Calculated band gaps of crystals of space group R3m

The table below lists the band gaps of 8 crystals of space group R3m, as calculated with revPBE in Quantum ESPRESSO. The calculations were performed on structures that had been relaxed beforehand with PBE+D3(BJ). The mean atomic mass listed in the table is obtained from the formula and not from the calculations.

| crystal | band gap (eV) | mean atomic mass (u) |
|---|---|---|
| Hg2AsBr | 0.000 | 139 |
| Hg2AsI | 0.000 | 151 |
| GaInSe2 | 0.419 | 86 |
| LaYGeI2 | 0.253 | 111 |
| ScSbTeSe2 | 0.305 | 90 |
| GaInS2 | 1.031 | 62 |
| MoS2 | 0.792 | 53 |
| Hg2AsCl | 0.000 | 128 |

As a rule, though not without exceptions, the crystals with the larger band gap are those with the lower mean atomic mass. This does not hold for GaInS2 and MoS2. The band gap is 1.031 eV for GaInS2 and 0.792 eV for MoS2, whereas the mean atomic mass is 62 u for GaInS2 and 53 u for MoS2, so that the mean atomic mass of GaInS2 is higher. Separating the 3 crystals that contain mercury from the rest gives mean band gaps of 0.000 eV and 0.560 eV, respectively.